### Results for crystals of two elements: mean nearest-neighbour distance, formation energy and density

Below are mean nearest-neighbour distance, formation energy and density for 7 crystals of two elements, as obtained from calculations with PW91 in Quantum ESPRESSO 7.5. The column for mean atomic mass is computed from the formula alone.

| crystal | mean nearest-neighbour distance (Å) | mean atomic mass (u) | formation energy (eV/atom) | density (g/cm³) |
|---|---|---|---|---|
| TaN (P-62m) | 2.09 | 97.5 | -1.237 | 14.056 |
| NbN (NiAs type) | 2.21 | 53.5 | -1.179 | 8.273 |
| BaAu2 (P6/mmm) | 3.06 | 177.1 | -0.774 | 10.153 |
| LaSn3 (Cu3Au type) | 3.40 | 123.8 | -0.560 | 7.390 |
| Li3Ga2 (R-3m) | 2.68 | 32.1 | -0.339 | 3.470 |
| LaRu2 (P6/mmm) | 2.71 | 113.7 | 0.000 | 8.258 |
| GeTe (zinc blende) | 2.92 | 100.1 | 0.157 | 4.330 |

A higher formation energy mostly goes with a lower density in this table. The tendency does not hold for BaAu2 compared with NbN. With formation energy values of -0.774 eV/atom and -1.179 eV/atom, their densities are 10.153 g/cm³ and 8.273 g/cm³, so the density of BaAu2 is higher. GeTe has the highest formation energy, at 0.157 eV/atom. TaN has the lowest, at -1.237 eV/atom.